Below are 10 films with (010) faces that contain oxygen. For each one, unnamed-code calculations at the PBEsol level give the electron affinity, surface energy and band gap shown.

```
crystal       crystal structure    film  electron affinity (eV)  surface energy (J/m²)  band gap (eV)
TiO2(010)                  Pnma   5.6 Å                     4.4                  0.303          3.481
NaHO(010)                P2_1/m   6.7 Å                     1.4                  0.414          2.723
GeTe2O6(010)             P2_1/c  10.3 Å                     4.3                  0.788          2.575
TaNbO5(010)              P2_1/m   9.6 Å                     4.1                  0.809          2.092
ScTaO4(010)                P2/c  11.3 Å                     3.0                  0.944          4.016
LaSbO4(010)                Pbcn   6.5 Å                     2.7                  0.960          2.769
SrTaNO2(010)             Pmc2_1   5.7 Å                     1.0                  1.255          2.717
CaO2(010)                  C2/c   5.3 Å                     1.3                  1.375          1.753
SnO2(010)                  Pbca  14.5 Å                     6.7                  1.377          1.462
HfSiO4(010)                Cmmm   9.8 Å                     5.8                  1.496          1.010
```

As the surface energy rises, the band gap tends to fall. ScTaO4(010) does not fit this tendency: its surface energy is higher than that of NaHO(010) (0.944 J/m² against 0.414 J/m²), yet its band gap is larger, 4.016 eV against 2.723 eV. LaSbO4(010) likewise departs from the pattern when you set it beside GeTe2O6(010). Its surface energy is higher (0.960 J/m² versus 0.788 J/m²), but its band gap is larger, with 2.769 eV against 2.575 eV. Of all entries, ScTaO4(010) shows the largest band gap (4.016 eV) and HfSiO4(010) the smallest (1.010 eV).